In the table below, 14 crystals of space group Cm that contain phosphorus are listed together with their mean nearest-neighbour distance and formation energy, which were calculated with PBEsol using ABINIT 10.8.3.

\begin{tabular}{lrr}
\hline
crystal & mean nearest-neighbour distance (Å) & formation energy (eV/atom) \\
\hline
GaInSbP & 2.49 & -0.149 \\
Ga2In2SbAsP2 & 2.48 & -0.158 \\
Ga4Sb2AsP & 2.46 & -0.186 \\
Al2GaSb2P & 2.47 & -0.223 \\
GaInAsP & 2.44 & -0.260 \\
Al3Ga3Sb2As3P & 2.45 & -0.292 \\
Al2GaSbP2 & 2.41 & -0.339 \\
Al3Ga3SbAs3P2 & 2.42 & -0.352 \\
Al3GaIn2As3P3 & 2.42 & -0.365 \\
Al3Ga2InAs3P3 & 2.40 & -0.391 \\
Al2GaAs2P & 2.40 & -0.434 \\
AlGa5P6 & 2.36 & -0.438 \\
KPTeH2O3 & 1.56 & -1.431 \\
KPH2SeO3 & 1.53 & -1.533 \\
\hline
\end{tabular}

- For most entries, a larger mean nearest-neighbour distance is accompanied by a higher formation energy.
- An exception is found in Al3GaIn2As3P3 and Al2GaSbP2: Al3GaIn2As3P3 has the larger mean nearest-neighbour distance of the two (2.42 Å against 2.41 Å), yet its formation energy is lower than that of Al2GaSbP2 (−0.365 eV/atom against −0.339 eV/atom).
- GaInSbP is found to have the highest formation energy in the table (−0.149 eV/atom), while KPH2SeO3 has the lowest (−1.533 eV/atom).